**Crystals that contain cobalt: computed mean nearest-neighbour distance and density**

For 13 crystals that contain cobalt, mean nearest-neighbour distance and density were calculated with vdW-DF-cx in SIESTA. The table sums up what came out. Keep in mind that the mean atomic mass is taken from the formula rather than calculated.

\begin{tabular}{lrrrr}
\hline
crystal & structure & mean atomic mass (u) & mean nearest-neighbour distance (Å) & density (g/cm³) \\
\hline
CdCoF4 & Cmmm & 41 & 2.07 & 5.048 \\
Li2NbCo3O8 & R-3m & 29 & 1.92 & 5.052 \\
CoCuO2 & R-3m & 39 & 1.87 & 6.569 \\
Co2Ni2SiGe3 & P1 & 60 & 2.32 & 7.723 \\
TiCo6Si2Ge4 & P-6m2 & 58 & 2.40 & 7.726 \\
Co2Ni2SiGe3 & Pm & 60 & 2.32 & 7.727 \\
CoRuSn8 & I-4c2 & 111 & 2.72 & 7.992 \\
Cr6CoMo & P-6m2 & 58 & 2.46 & 8.147 \\
Co4SiGe3 & R3 & 60 & 2.35 & 8.452 \\
CoTe & NiAs type & 93 & 2.61 & 8.864 \\
CoRh & R-3m & 81 & 2.57 & 10.939 \\
CoPt3Si3Ge & Pm & 100 & 2.39 & 11.397 \\
Ta2Co9W & R3m & 90 & 2.46 & 12.930 \\
\hline
\end{tabular}

Of all the crystals listed, Ta2Co9W has the highest density (12.930 g/cm³) and CdCoF4 the lowest (5.048 g/cm³). In most cases a higher density goes along with a higher mean atomic mass. CoRh goes against this: its density is higher than that of CoRuSn8 (10.939 g/cm³ against 7.992 g/cm³), yet its mean atomic mass is lower (81 u against 111 u). CoRuSn8 has the heavier atoms, but CoRh is still denser. The atoms of CoRuSn8 each take up 23.06 Å³, while those of CoRh take up 12.28 Å³.

As usual with this kind of calculation, it is not clear that every crystal here can be made. Some exist only on paper.